**Calculated values of volume per atom and density for crystals of three elements**

For 16 crystals of three elements, the volume per atom and density were calculated with rSCAN, using GPAW. The results are collected in the following table. The mean atomic mass listed in the table followed from the formula alone, not from the calculations.

| crystal | mean atomic mass (u) | volume per atom (Å³) | density (g/cm³) |
|---|---|---|---|
| Li7AgO4 (P-43m) | 18 | 9.4 | 3.24 |
| LaAlH6 (R-3m) | 21 | 9.6 | 3.73 |
| MgZn2O3 (P6_3mc) | 34 | 11.8 | 4.78 |
| MgZn2O3 (P3m1) | 34 | 11.8 | 4.78 |
| YAlN2 (P3m1) | 36 | 14.1 | 4.22 |
| KNbO3 (Amm2) | 36 | 13.0 | 4.62 |
| Al2AsP (P4/mmm) | 40 | 17.1 | 3.88 |
| YGaO3 (cubic perovskite) | 41 | 11.2 | 6.15 |
| K2PdC2 (P-3m1) | 42 | 23.5 | 2.94 |
| Ni2SeS (P3m1) | 57 | 17.0 | 5.58 |
| Ga4As3P (P-43m) | 67 | 22.3 | 4.98 |
| Na2TeBr6 (Fm-3m) | 73 | 33.3 | 3.61 |
| BaPbO3 (cubic perovskite) | 79 | 15.7 | 8.29 |
| TaVGe4 (Pmc2_1) | 87 | 16.0 | 9.04 |
| HfRhP (half-Heusler) | 104 | 17.5 | 9.91 |
| In2SbAs (P3m1) | 107 | 31.6 | 5.59 |

The volume per atom and the mean atomic mass went largely together: a larger volume per atom usually came with a higher mean atomic mass. An exception was found in K2PdC2 and TaVGe4. Although the volume per atom was larger for K2PdC2 (23.5 Å³) than for TaVGe4 (16.0 Å³), the mean atomic mass of K2PdC2 was lower: 42 u against 87 u. For the 6 crystals that contain oxygen, the mean volume per atom was 12.2 Å³. For the rest of the table it was 20.2 Å³.